The density and volume per atom shown in the table for 17 crystals that contain beryllium are not measured but computed, using PBE as implemented in VASP 6.6.1. Unlike the other columns, the mean atomic mass is not computed from the calculations. It is fixed by the formula alone.

| crystal | structure | mean atomic mass (u) | density (g/cm³) | volume per atom (Å³) |
|---|---|---|---|---|
| LiBe3H6 | P4_2/m | 4.00 | 0.95 | 7.0 |
| LiBe4 | P-6m2 | 8.60 | 1.00 | 14.2 |
| TaBe | Fd-3m | 94.98 | 10.92 | 14.4 |
| BeS | wurtzite | 20.54 | 2.35 | 14.5 |
| BeAu3 | Cu3Au type | 149.98 | 15.57 | 16.0 |
| BeS | P4_32_12 | 20.54 | 2.02 | 16.9 |
| Be3Sb2 | P-4m2 | 54.11 | 4.71 | 19.1 |
| ErBe | Pmma | 88.14 | 7.66 | 19.1 |
| Zn3BeTe | P4/nmm | 66.55 | 5.17 | 21.4 |
| Be2Br3 | Cm | 51.55 | 3.92 | 21.9 |
| Be2Cd2S | Pmmm | 54.98 | 4.15 | 22.0 |
| MgBe | P4mm | 16.66 | 1.25 | 22.1 |
| Zn2BeTeS2 | P4/mmm | 55.25 | 4.08 | 22.5 |
| BeTeS4 | P4mm | 44.14 | 2.86 | 25.6 |
| Be3I2 | R-3c | 56.17 | 3.40 | 27.4 |
| Y4Be | Im-3m | 72.93 | 4.10 | 29.5 |
| BeHg3Te4 | I-42m | 140.15 | 7.14 | 32.6 |

If we order the crystals by mean atomic mass, we see that those with a higher mean atomic mass mostly also have a higher density, though not in every case. Compare Be3I2 with Be3Sb2: Be3I2 has the higher mean atomic mass, 56.17 u against 54.11 u, while its density of 3.40 g/cm³ is lower than the 4.71 g/cm³ of Be3Sb2.

Be3I2 is the less dense of the two even though its atoms are heavier. The reason is that they take up more room, with a volume per atom of 27.4 Å³ against 19.1 Å³ for Be3Sb2. Since density is the mean atomic mass divided by the volume per atom, the extra volume more than cancels the extra mass. The density ranges from 0.95 g/cm³ for LiBe3H6 up to 15.57 g/cm³ for BeAu3, so these two crystals mark the lowest and the highest density in the table.